**Table of minimum direct gap and electron affinity for films that contain selenium**

The table lists the calculated minimum direct gap and electron affinity of 12 films that contain selenium, obtained with HSE06@PBE in GPAW. Before the calculations, each structure was relaxed with r2SCAN.

| crystal | crystal structure | film | minimum direct gap (eV) | electron affinity (eV) |
|---|---|---|---|---|
| ZrHfSe4(010) | P2_1/m | 7.9 Å | 1.8 | 3.82 |
| CaSe(001) | rock salt | 11.8 Å | 3.4 | 2.01 |
| ZnSe(10-10) | wurtzite | 3.5 Å | 3.3 | 3.14 |
| Cd3TeSeS(100) | Imm2 | 8.7 Å | 1.9 | 4.02 |
| Zn2TeSe(11-20) | P3m1 | 6.3 Å | 2.9 | 3.24 |
| ZrSeO(100) | P4/nmm | 3.6 Å | 2.7 | 3.70 |
| Cd2SeS(100) | Pmn2_1 | 4.3 Å | 2.8 | 3.63 |
| Pb2TeSe(110) | P4mm | 9.5 Å | 1.0 | 3.80 |
| MgZnSeS(11-20) | R3m | 4.0 Å | 4.0 | 3.00 |
| MgHgTeSe(11-20) | R3m | 6.7 Å | 2.2 | 3.63 |
| PbSe(001) | rock salt | 15.5 Å | 1.1 | 3.67 |
| Cd3SeS2(110) | Cmc2_1 | 18.8 Å | 2.1 | 4.39 |

In the table, the largest electron affinity belongs to Cd3SeS2(110) (4.39 eV) and the smallest electron affinity to CaSe(001) (2.01 eV). In general, the minimum direct gap is smaller for crystals whose electron affinity is larger.

Against this tendency, Cd3SeS2(110) has a larger electron affinity than Pb2TeSe(110) (4.39 eV and 3.80 eV) and still a larger minimum direct gap (2.1 eV and 1.0 eV). Cd2SeS(100) and PbSe(001) have nearly the same electron affinity (3.63 eV and 3.67 eV) but clearly different values of minimum direct gap (2.8 eV and 1.1 eV). The 3 crystals that contain cadmium have a mean electron affinity of 4.01 eV, the others one of 3.33 eV.